For 7 crystals that contain vanadium, Fermi velocity and density of states near the Fermi level were calculated with PBEsol+SOC, using FLEUR. The results are collected below. Before these calculations, the structures were relaxed with PBEsol. Mean atomic masses are taken from the formulas, not from the calculations.

```
crystal,mean atomic mass (u),mean Fermi velocity (×10⁵ m/s),DOS within 0.2 eV of the Fermi level (states/eV per atom)
TiVGe2 (P4/mmm),61.02,2.446,0.843
TiVSi2 (P4/mmm),38.74,2.811,0.750
VMoC2 (P-3m1),42.73,3.110,0.719
VWC2 (P-3m1),64.70,3.317,0.647
TaVC2 (P-3m1),63.98,3.352,0.563
TiVC2 (P4/mmm),30.71,4.463,0.407
TiVB2 (P4/mmm),30.11,5.866,0.379
```

There is no exception here: the order of the crystals by density of states near the Fermi level is the opposite of their order by Fermi velocity. Down the group, the Fermi velocity decreases steadily: TiVC2 4.463 ×10⁵ m/s, TiVSi2 2.811 ×10⁵ m/s, TiVGe2 2.446 ×10⁵ m/s. The highest Fermi velocity belongs to TiVB2 with 5.866 ×10⁵ m/s, the lowest Fermi velocity to TiVGe2 with 2.446 ×10⁵ m/s.